Crystals that contain iridium: shear modulus, Poisson's ratio and longitudinal speed of sound

Below are 15 crystals that contain iridium with their shear modulus, Poisson's ratio and longitudinal speed of sound. All values were calculated with PBE using SIESTA.

```
crystal      structure  shear modulus (GPa)  Poisson's ratio  longitudinal speed of sound (km/s)
TiAlIrRu          P4mm                95.52            0.309                                 5.7
NbIr3       Cu3Au type               199.35            0.242                                 5.6
Al4RhIr3         Im-3m               103.59            0.298                                 5.5
TaIr3       Cu3Au type               205.56            0.241                                 5.4
AlIr         CsCl type                94.99            0.323                                 5.2
ZrIr3       Cu3Au type               152.18            0.270                                 5.2
Ir3Si       Cu3Au type               132.43            0.309                                 5.2
IrSi             P2_13                86.27            0.342                                 5.2
Ir2P      antifluorite                85.71            0.362                                 5.0
HfIr3       Cu3Au type               154.62            0.273                                 5.0
FeIr3       Cu3Au type               137.38            0.280                                 4.9
ScIr3       Cu3Au type               115.09            0.298                                 4.9
CuIr           WC type                84.53            0.337                                 4.7
Ir2Sb     antifluorite                56.72            0.373                                 4.3
La2Ir2I       P6_3/mmc                23.04            0.332                                 3.2
```

Values of shear modulus range from 23.04 GPa for La2Ir2I to 205.56 GPa for TaIr3. Where the Poisson's ratio is higher, the shear modulus is mostly lower. Ir2P and La2Ir2I run against this: Ir2P has the higher Poisson's ratio (0.362 against 0.332), yet its shear modulus is higher, 85.71 GPa against 23.04 GPa.